Computed bulk modulus and elastic constant C33 for a set of crystals of space group I4mm

The table below lists the bulk modulus and elastic constant C33 of 15 crystals of space group I4mm, all calculated with MACE-MPA-0 in MACE 0.3.16.

| crystal | bulk modulus (GPa) | C33 (GPa) |
|---|---|---|
| ScGaInSb3 | 45 | 86.43 |
| Ca4SbPO | 47 | 89.87 |
| Li2TlCuO2 | 54 | 70.40 |
| LaInRh2Sn | 65 | 109.89 |
| MnFeCo | 94 | 148.38 |
| In2Ni3Au | 94 | 150.43 |
| EuGaRu2As | 94 | 141.64 |
| Sr3VMoO7 | 132 | 217.19 |
| HfGeN2O | 136 | 223.23 |
| AlNiCu | 145 | 203.19 |
| CaGdCuO4 | 152 | 244.47 |
| VCoCu | 164 | 222.69 |
| Ti2CoCu3W2 | 192 | 267.94 |
| ZrTi2N2O | 251 | 314.04 |
| Zr2NbCN2 | 264 | 515.13 |

A higher elastic constant C33 generally goes with a higher bulk modulus here, although individual crystals may not follow it. The rule does not hold for every pair. ScGaInSb3 has a higher elastic constant C33 than Li2TlCuO2 (86.43 GPa against 70.40 GPa), yet a lower bulk modulus (45 GPa against 54 GPa). Among the 3 crystals that contain nitrogen, the mean bulk modulus is 217 GPa, compared with 106 GPa among the others. The highest bulk modulus in the table belongs to Zr2NbCN2, at 264 GPa, and the lowest bulk modulus to ScGaInSb3, at 45 GPa.